Density of states near the Fermi level and net spin moment per atom of films with (110) faces

The table lists density of states near the Fermi level and net spin moment per atom for 11 films with (110) faces, calculated with PBE in FLEUR. The underlying structures come from a prior relaxation with PBEsol.

```
crystal         crystal structure                     film  DOS within 0.2 eV of the Fermi level (states/eV per atom)  net moment per atom (μB)
Fe(110)                       bcc                   11.9 Å                                                        1.1                     2.261
FeCo(110)                       –   8 Å, Fe at the surface                                                        0.7                     2.225
FeRh(110)                       –  10 Å, Fe at the surface                                                        0.9                     2.102
Co(110)                       fcc                    3.7 Å                                                        1.5                     1.802
FePt(110)                  P4/mmm                    5.7 Å                                                        1.0                     1.750
Hf2Fe3Co5(110)                  –  10 Å, Hf at the surface                                                        0.7                     1.320
Mn2CdSi(110)               P4/mmm                    7.7 Å                                                        0.7                     1.268
BaMnAu2(110)               P4/mmm                    9.7 Å                                                        0.7                     1.113
AlFe(110)               CsCl type                   10.1 Å                                                        1.0                     0.604
Ti2In3N5(110)                   –   8 Å, Ti at the surface                                                        0.5                     0.095
Nb2Cr3Co5(110)                  –   9 Å, Nb at the surface                                                        1.3                     0.000
```

The density of states near the Fermi level and the net spin moment per atom show no clear relation in this table. Of the crystals listed, Fe(110) has the largest net spin moment per atom (2.261 μB) and Nb2Cr3Co5(110) the smallest net spin moment per atom (0.000 μB).